**Calculated values for crystals that contain gold, degree of spin polarisation near the Fermi level and net spin moment per atom**

This memo covers 14 crystals that contain gold. Their degree of spin polarisation near the Fermi level and net spin moment per atom come from r2SCAN calculations run in VASP and are given in the table that follows. Structural relaxation was done separately, with PBEsol, ahead of the calculations reported here.

```
crystal             degree of spin polarisation (%)  net moment per atom (μB)
ZnNiAuRh (F-43m)                               75.3                     0.243
NiAuO2 (P6_3/mmc)                              92.2                     0.250
In3CoAu2 (P3m1)                                 7.9                     0.266
LaCoAuGe2 (I-4m2)                               2.1                     0.340
NdAu2Si2 (I4/mmm)                              60.1                     0.644
ErCoAuB2 (I-4m2)                                8.3                     0.778
SrMnAuAs2 (I-4m2)                              58.3                     0.827
NdAuSn (P6_3mc)                                81.1                     1.115
CrAu3 (Cu3Au type)                             14.8                     1.161
FeCoAuPd (Pmmm)                                64.6                     1.387
Co3Au (Cu3Au type)                             64.7                     1.405
MnAuP (P-62m)                                  22.4                     1.426
Mn2NiAuSb2 (R3m)                               88.3                     1.501
Mn2AlAu (Pmmm)                                 45.8                     1.764
```

Of the crystals listed, Mn2AlAu has the largest net spin moment per atom (1.764 μB) and ZnNiAuRh has the smallest net spin moment per atom (0.243 μB). There is no clear connection here between net spin moment per atom and degree of spin polarisation near the Fermi level. Co3Au and MnAuP have nearly the same net spin moment per atom (1.405 μB and 1.426 μB), but clearly different degree of spin polarisation near the Fermi level: 64.7 % against 22.4 %. The mean net spin moment per atom is 1.379 μB among the 4 crystals that contain manganese and 0.759 μB among those that do not.